Listed here are the elastic constant C13 and longitudinal speed of sound of 15 crystals that contain aluminium, as obtained from PET-MAD-S 1.6 calculations run in UPET.

| crystal | C13 (GPa) | longitudinal speed of sound (km/s) |
|---|---|---|
| Al3Ga2InSb6 (P31m) | 23.1 | 4.2 |
| AlIn3Sb3As (R3m) | 27.8 | 3.8 |
| Al2Ga2SbAs3 (P3m1) | 27.9 | 4.9 |
| AlBSbP (P3m1) | 29.7 | 6.3 |
| Al2In4As5P (P3m1) | 32.5 | 4.6 |
| Al2CdCu (P-3m1) | 40.4 | 4.6 |
| AlGa2BiAs2 (I-4m2) | 41.7 | 4.3 |
| Al2GaSbAs2 (I-4m2) | 45.3 | 5.0 |
| Zn2AlAgSe4 (I-42m) | 48.7 | 4.2 |
| AlGa2As2N (P3m1) | 49.5 | 5.5 |
| ZnAl4Pd (R-3m) | 52.2 | 6.0 |
| LuAlGa2S6 (R3) | 55.7 | 5.3 |
| Sc2AlGaN4 (R3m) | 91.4 | 9.2 |
| V2Al (I4/mmm) | 98.7 | 6.8 |
| Y4AlGa3N8 (P-4) | 127.5 | 6.5 |

Of the crystals in the table, Sc2AlGaN4 has the highest longitudinal speed of sound (9.2 km/s) and AlIn3Sb3As the lowest (3.8 km/s). As a rule, the elastic constant C13 is higher where the longitudinal speed of sound is higher, though the rule is not strict. One exception is AlBSbP. Its longitudinal speed of sound is higher than that of Zn2AlAgSe4 (6.3 km/s against 4.2 km/s), and still its elastic constant C13, at 29.7 GPa, is lower than that of Zn2AlAgSe4, at 48.7 GPa. Likewise, Al2Ga2SbAs3 does not follow the tendency when set beside AlGa2BiAs2. Although Al2Ga2SbAs3 has a higher longitudinal speed of sound than AlGa2BiAs2 (4.9 km/s and 4.3 km/s), its elastic constant C13 is lower, at 27.9 GPa against 41.7 GPa for AlGa2BiAs2. The 3 crystals that contain nitrogen have a mean longitudinal speed of sound of 7.1 km/s. For the others, the mean is 5.0 km/s.